In VASP, we ran PBEsol calculations on 17 point defects in crystals that contain zinc. The table holds the resulting density of states near the Fermi level, defect formation energy, outward shift of the neighbours and maximum shift of a host atom.

```json
[
  {"crystal": "ZnPt3", "crystal structure": "Cu3Au type", "defect": "Zn-on-Pt antisite, cell of 32 atoms", "DOS within 0.4 eV of the Fermi level (states/eV per atom)": 0.722, "defect formation energy (eV)": 0.8, "mean outward shift of neighbours (Å)": -0.02, "max. shift of a host atom (Å)": 0.05},
  {"crystal": "ZnCu6Ge", "crystal structure": "P-6m2", "defect": "Zn-on-Cu antisite (site 2 of 2), cell of 24 atoms", "DOS within 0.4 eV of the Fermi level (states/eV per atom)": 0.300, "defect formation energy (eV)": 0.0, "mean outward shift of neighbours (Å)": 0.02, "max. shift of a host atom (Å)": 0.08},
  {"crystal": "BaZn2As2", "crystal structure": "I4/mmm", "defect": "As-on-Zn antisite, cell of 25 atoms", "DOS within 0.4 eV of the Fermi level (states/eV per atom)": 0.163, "defect formation energy (eV)": 2.0, "mean outward shift of neighbours (Å)": 0.07, "max. shift of a host atom (Å)": 0.08},
  {"crystal": "ZnPd6Pb", "crystal structure": "P4/mmm", "defect": "Zn-on-Pd antisite (site 2 of 2), cell of 32 atoms", "DOS within 0.4 eV of the Fermi level (states/eV per atom)": 0.702, "defect formation energy (eV)": -0.8, "mean outward shift of neighbours (Å)": -0.02, "max. shift of a host atom (Å)": 0.08},
  {"crystal": "Na2ZnFeAs2", "crystal structure": "P-4m2", "defect": "Fe vacancy, cell of 23 atoms", "DOS within 0.4 eV of the Fermi level (states/eV per atom)": 0.521, "defect formation energy (eV)": -0.2, "mean outward shift of neighbours (Å)": -0.01, "max. shift of a host atom (Å)": 0.09},
  {"crystal": "NaZnSb", "crystal structure": "P4/nmm", "defect": "Na vacancy, −1.5% biaxial strain in the (001) plane, cell of 23 atoms", "DOS within 0.4 eV of the Fermi level (states/eV per atom)": 0.178, "defect formation energy (eV)": 1.0, "mean outward shift of neighbours (Å)": -0.04, "max. shift of a host atom (Å)": 0.10},
  {"crystal": "CaZn2Sb2", "crystal structure": "P-3m1", "defect": "Ca vacancy, cell of 29 atoms", "DOS within 0.4 eV of the Fermi level (states/eV per atom)": 0.197, "defect formation energy (eV)": 2.9, "mean outward shift of neighbours (Å)": -0.13, "max. shift of a host atom (Å)": 0.13},
  {"crystal": "Zn2AgAu", "crystal structure": "Heusler", "defect": "Ag vacancy, cell of 31 atoms", "DOS within 0.4 eV of the Fermi level (states/eV per atom)": 0.268, "defect formation energy (eV)": 0.3, "mean outward shift of neighbours (Å)": -0.14, "max. shift of a host atom (Å)": 0.14},
  {"crystal": "HfZn2", "crystal structure": "cubic Laves", "defect": "Hf vacancy, cell of 23 atoms", "DOS within 0.4 eV of the Fermi level (states/eV per atom)": 0.733, "defect formation energy (eV)": 1.7, "mean outward shift of neighbours (Å)": -0.02, "max. shift of a host atom (Å)": 0.19},
  {"crystal": "ZnSnAs2", "crystal structure": "R3m", "defect": "As-on-Zn antisite, cell of 28 atoms", "DOS within 0.4 eV of the Fermi level (states/eV per atom)": 0.218, "defect formation energy (eV)": 1.9, "mean outward shift of neighbours (Å)": 0.12, "max. shift of a host atom (Å)": 0.22},
  {"crystal": "ZrZnNi4", "crystal structure": "F-43m", "defect": "Ni-on-Zr antisite, cell of 24 atoms", "DOS within 0.4 eV of the Fermi level (states/eV per atom)": 0.884, "defect formation energy (eV)": 3.3, "mean outward shift of neighbours (Å)": -0.07, "max. shift of a host atom (Å)": 0.22},
  {"crystal": "Li4ZnRh2Pb", "crystal structure": "R3m", "defect": "Li vacancy (site 4 of 4), cell of 31 atoms", "DOS within 0.4 eV of the Fermi level (states/eV per atom)": 0.356, "defect formation energy (eV)": 1.3, "mean outward shift of neighbours (Å)": -0.06, "max. shift of a host atom (Å)": 0.28},
  {"crystal": "SrZn2Sb2", "crystal structure": "P-3m1", "defect": "Sr-on-Zn antisite, cell of 30 atoms", "DOS within 0.4 eV of the Fermi level (states/eV per atom)": 0.063, "defect formation energy (eV)": -0.2, "mean outward shift of neighbours (Å)": 0.28, "max. shift of a host atom (Å)": 0.28},
  {"crystal": "CaZn2SbAs", "crystal structure": "P3m1", "defect": "Zn vacancy (4-fold site), cell of 29 atoms", "DOS within 0.4 eV of the Fermi level (states/eV per atom)": 0.171, "defect formation energy (eV)": 0.9, "mean outward shift of neighbours (Å)": -0.19, "max. shift of a host atom (Å)": 0.30},
  {"crystal": "ZnCuO2", "crystal structure": "P3m1", "defect": "O vacancy (next to 1 Cu and 3 Zn), cell of 35 atoms", "DOS within 0.4 eV of the Fermi level (states/eV per atom)": 0.528, "defect formation energy (eV)": 2.8, "mean outward shift of neighbours (Å)": 0.29, "max. shift of a host atom (Å)": 0.33},
  {"crystal": "Mn2ZnTe3", "crystal structure": "P-3m1", "defect": "Mn-on-Te antisite (next to 3 Mn and 3 Zn), cell of 24 atoms", "DOS within 0.4 eV of the Fermi level (states/eV per atom)": 0.632, "defect formation energy (eV)": 1.9, "mean outward shift of neighbours (Å)": -0.87, "max. shift of a host atom (Å)": 1.07},
  {"crystal": "ZrZn4As2P2", "crystal structure": "P4/mmm", "defect": "P-on-Zn antisite, cell of 36 atoms", "DOS within 0.4 eV of the Fermi level (states/eV per atom)": 0.222, "defect formation energy (eV)": 1.0, "mean outward shift of neighbours (Å)": 0.02, "max. shift of a host atom (Å)": 1.86}
]
```

In this table, the outward shift of the neighbours and the density of states near the Fermi level show no clear relation. The 4 crystals that contain antimony have a mean density of states near the Fermi level of 0.152 states/eV per atom, the others one of 0.481 states/eV per atom.